Elastic constant C44, elastic constant C11, formation energy and density of crystals that contain arsenic

We calculated elastic constant C44, elastic constant C11, formation energy and density for 9 crystals that contain arsenic with PET-OMat-S, using UPET 0.3.1, and put the results in the table below.

| crystal | C44 (GPa) | C11 (GPa) | formation energy (eV/atom) | density (g/cm³) |
|---|---|---|---|---|
| Fe2Cu2AsP (P4mm) | 37 | 117.2 | 0.021 | 7.64 |
| CuAsTe2 (P-4m2) | 2 | 79.4 | 0.070 | 5.66 |
| Cd2AsCl (R-3m) | 4 | 62.2 | -0.404 | 5.64 |
| Ga5SbAs2P2 (I-4m2) | 48 | 118.6 | -0.296 | 4.77 |
| Ga4In2As3P3 (P3m1) | 29 | 104.6 | -0.277 | 4.73 |
| AlGa2SbAs2 (I-4m2) | 44 | 107.0 | -0.292 | 4.72 |
| Ga2InAsP2 (I-4m2) | 47 | 120.9 | -0.313 | 4.58 |
| Si3As4 (P6_3/m) | 23 | 68.7 | 0.209 | 3.57 |
| KMgAs (P6_3mc) | 7 | 65.5 | -0.494 | 2.28 |

There's a general trend here: the higher the elastic constant C11, the higher the elastic constant C44, more or less. CuAsTe2 and KMgAs don't follow the trend. The elastic constant C11 of CuAsTe2 is 79.4 GPa, that of KMgAs 65.5 GPa, yet CuAsTe2 has the lower elastic constant C44: 2 GPa against 7 GPa. The 4 crystals that contain phosphorus have a mean elastic constant C11 of 115.3 GPa, the rest 76.6 GPa. The range of elastic constant C11 runs from 62.2 GPa for Cd2AsCl up to 120.9 GPa for Ga2InAsP2.

Keep in mind that some of these crystals exist only on paper, and calculations of this kind can't say whether every one of them can be made.